We report the formation energy, lattice parameter b and band gap of 9 crystals of space group Immm that contain oxygen. The values were obtained from r2SCAN+D3(BJ)-ATM calculations in the unnamed code.

```
crystal,formation energy (eV/atom),b (Å),band gap (eV)
Ir3WO8,-1.268,6.3838,0.0
Zr4NbO10,-3.478,5.0497,0.0
Ti3WO8,-2.999,6.5162,0.0
Hf3WO8,-3.209,6.7643,0.0
Ru3WO8,-1.484,6.5733,0.0
WSi3O8,-2.502,5.9358,0.2
Zr4GeO10,-3.156,5.0249,1.8
Zr4TiO10,-3.576,5.0262,2.3
Zr4HfO10,-3.734,5.0746,3.9
```

Across the table, the lattice parameter b spans from 5.0249 Å for Zr4GeO10 up to 6.7643 Å for Hf3WO8. On the whole, the lattice parameter b and the band gap move in opposite directions, with a larger lattice parameter b mostly matching a smaller band gap. WSi3O8 and Zr4NbO10 run against this tendency. WSi3O8 has the larger lattice parameter b of the two (5.9358 Å against 5.0497 Å), yet its band gap is larger (0.2 eV against 0.0 eV). A further exception is found for Zr4HfO10 relative to Zr4GeO10. Its lattice parameter b of 5.0746 Å is larger than the value of 5.0249 Å for Zr4GeO10. Its band gap, however, is larger, at 3.9 eV compared with 1.8 eV. Zr4NbO10 and Zr4TiO10 have nearly the same lattice parameter b, 5.0497 Å and 5.0262 Å, but their band gap differs clearly, 0.0 eV against 2.3 eV.